# The minimum direct gap and mean nearest-neighbour distance of crystals of space group Amm2

Calculations with r2SCAN+rVV10 in VASP give the minimum direct gap and mean nearest-neighbour distance of the 10 crystals of space group Amm2 listed below. The mean atomic mass in the table follows from the formula alone and needs no calculation.

| crystal | minimum direct gap (eV) | mean atomic mass (u) | mean nearest-neighbour distance (Å) |
|---|---|---|---|
| Pb2SeS | 1.266 | 131.36 | 2.75 |
| PbSnS2 | 1.120 | 97.51 | 2.64 |
| Ge2SeS | 0.969 | 64.07 | 2.42 |
| NaTa2AgO6 | 2.676 | 58.88 | 2.13 |
| GaBAsN | 1.920 | 42.37 | 1.68 |
| WMo3O12 | 1.250 | 41.48 | 1.80 |
| Al4AsP3 | 1.720 | 34.47 | 2.38 |
| AlBAsN | 2.647 | 31.68 | 1.67 |
| ScNbF8 | 4.263 | 28.98 | 1.97 |
| Al3B5N8 | 2.985 | 15.44 | 1.51 |

The mean atomic mass and the minimum direct gap tend to move in opposite directions: a higher mean atomic mass usually comes with a smaller minimum direct gap. The tendency does not hold for NaTa2AgO6 and Al4AsP3. The mean atomic mass of NaTa2AgO6 is higher (58.88 u against 34.47 u), but its minimum direct gap is larger (2.676 eV against 1.720 eV). Among the 3 crystals that contain sulfur, the mean minimum direct gap is 1.118 eV. The other crystals give a mean of 2.494 eV.